Volume per atom, density and band gap across crystals that contain tellurium

Volume per atom, density and band gap, calculated with PBEsol+D3(BJ)-ATM in the unnamed code, for 8 crystals that contain tellurium. Values are below.

```
crystal             volume per atom (Å³)  density (g/cm³)  band gap (eV)
HgTe (zinc blende)                 33.36             8.17            0.0
ZnHg3Te4 (P-43m)                   31.66             7.72            0.0
GaInTe2 (P-6m2)                    30.63             5.96            0.0
HgZnTe2 (P-4m2)                    30.01             7.21            0.2
Zn3HgTe4 (P-43m)                   28.48             6.61            0.8
ZnTe (zinc blende)                 27.01             5.93            1.4
TiTe2 (CdI2 type)                  23.73             7.07            0.0
Mg4TeSe3 (Pm-3m)                   20.94             4.58            1.3
```

Similar density, different band gap: GaInTe2 (5.96 g/cm³, 0.0 eV) and ZnTe (5.93 g/cm³, 1.4 eV). Where the density is higher, the band gap is mostly smaller. HgZnTe2 is an exception with respect to GaInTe2. Its density is higher (7.21 g/cm³ against 5.96 g/cm³), but its band gap is larger (0.2 eV against 0.0 eV).